# Lattice parameter a, elastic constant C11 and entropy at 298 K of crystals of space group Pm-3m that contain carbon

This exercise uses 9 crystals of space group Pm-3m that contain carbon. Their lattice parameter a, elastic constant C11 and entropy at 298 K come from calculations with PET-OMAD-S in UPET.

```
crystal,a (Å),C11 (GPa),entropy at 298 K (J/(K·mol of atoms))
Y3InC,4.87,166,35
Y3PbC,4.86,180,35
Lu3InC,4.72,193,38
YRh3C,4.12,324,30
CdNi3C,3.81,344,28
MgNi3C,3.77,352,25
Zr4C3N,4.64,490,17
Ti4C3N,4.27,544,13
HfTa3C4,4.47,633,21
```

The elastic constant C11 and the entropy at 298 K mostly move in opposite ways. A crystal with a higher elastic constant C11 usually has a lower entropy at 298 K. The trend fails for Lu3InC and Y3InC. Their elastic constant C11 values are 193 GPa and 166 GPa. Their entropy at 298 K values are 38 J/(K·mol of atoms) and 35 J/(K·mol of atoms). The entropy at 298 K of Lu3InC is higher, although its elastic constant C11 is higher.